For 6 crystals that contain zirconium, the effective electron mass and minimum direct gap were calculated with revPBE in GPAW 26.7.0 and are given in the table. Structure relaxation had been done separately with PBEsol. The mean atomic mass column is derived from the formula, not from the calculations.

```
crystal             electron mass (mₑ)  mean atomic mass (u)  minimum direct gap (eV)
ZrSO (P2_13)                       1.0                 46.43                     3.14
Ca2ZrHfO6 (P4/mmm)                 0.5                 44.59                     3.81
Sr2ZrHfO6 (P4/mmm)                 0.5                 54.09                     3.82
Ba2ZrHfO6 (P4/mmm)                 0.5                 64.04                     3.57
Ca2ZrSnO6 (Pmm2)                   0.4                 38.61                     3.05
Mg2ZrHfO6 (P4/mmm)                 0.3                 41.43                     1.22
```

Crystals with a larger minimum direct gap tend to have a higher mean atomic mass. Ca2ZrHfO6 has a larger minimum direct gap than ZrSO, 3.81 eV against 3.14 eV. Its mean atomic mass is nevertheless lower, 44.59 u against 46.43 u. The largest minimum direct gap in the table belongs to Sr2ZrHfO6, at 3.82 eV, and the smallest to Mg2ZrHfO6, at 1.22 eV.